I computed the density of states near the Fermi level and maximum atomic spin moment for 10 crystals that contain manganese with AM05, using Quantum ESPRESSO, and collect the results in the following table. The structures used here had already been relaxed with PBE. I did not calculate the mean atomic mass. It is fixed by the chemical formula alone.

| crystal | mean atomic mass (u) | DOS within 0.2 eV of the Fermi level (states/eV per atom) | max. spin moment of an atom (μB) |
|---|---|---|---|
| LaMnCo (Imma) | 84 | 0.951 | 2.765 |
| Mn2CdHg (Heusler) | 106 | 0.576 | 3.793 |
| MnFePt6 (P4/mmm) | 160 | 0.840 | 3.756 |
| MnFe2 (Fmmm) | 56 | 1.175 | 2.268 |
| MnZn3 (P6_3/mmc) | 63 | 0.440 | 3.211 |
| MnFeNi6 (P4/mmm) | 58 | 0.820 | 3.181 |
| MnNi (R-3m) | 57 | 1.711 | 0.302 |
| Mn3GaFe3Bi (P-6m2) | 76 | 0.931 | 2.190 |
| MnB2 (P6/mmm) | 26 | 0.349 | 1.731 |
| LaMnCu (Imma) | 86 | 1.301 | 3.132 |

In most cases, the crystal with the larger maximum atomic spin moment also has the higher mean atomic mass. Not every pair follows this. For MnZn3 the maximum atomic spin moment is 3.211 μB and for LaMnCo it is 2.765 μB, so MnZn3 has the larger maximum atomic spin moment, yet the mean atomic mass of MnZn3, 63 u, is lower than that of LaMnCo, 84 u.

Among these crystals, the maximum atomic spin moment of Mn2CdHg is largest, at 3.793 μB, while that of MnNi is smallest, at 0.302 μB. Nearly the same maximum atomic spin moment does not mean the same mean atomic mass here: Mn2CdHg has 3.793 μB and 106 u, MnFePt6 has 3.756 μB and 160 u.